## Debye temperature, shear modulus and density for a set of crystals that contain zirconium

The Debye temperature, shear modulus and density of 6 crystals that contain zirconium were calculated with MACE at the MACE-MPA-0 level and are collected in the table. Unlike the other columns, the mean atomic mass comes straight from the formula rather than from the calculations.

| crystal | structure | elastic Debye temperature (K) | shear modulus (GPa) | density (g/cm³) | mean atomic mass (u) |
|---|---|---|---|---|---|
| ZrZnF6 | Fm-3m | 387 | 29 | 3.3 | 33.8 |
| ZrSnTe | P4/nmm | 288 | 49 | 7.6 | 112.5 |
| Zr2GeSnO8 | Cmm2 | 567 | 88 | 5.7 | 41.8 |
| ZrTa3Nb2N3 | Cm | 401 | 95 | 11.3 | 95.8 |
| Zr2TiN3 | P-3m1 | 655 | 130 | 6.6 | 45.4 |
| ZrNbWC3 | P3m1 | 605 | 164 | 9.7 | 67.3 |

At the top end, Zr2TiN3 reaches a Debye temperature of 655 K, and at the bottom end ZrSnTe has 288 K. Crystals with a higher shear modulus tend to have a higher Debye temperature as well. Not every pair fits. ZrSnTe has a shear modulus of 49 GPa and ZrZnF6 one of 29 GPa, yet the Debye temperature of ZrSnTe (288 K) is lower than that of ZrZnF6 (387 K).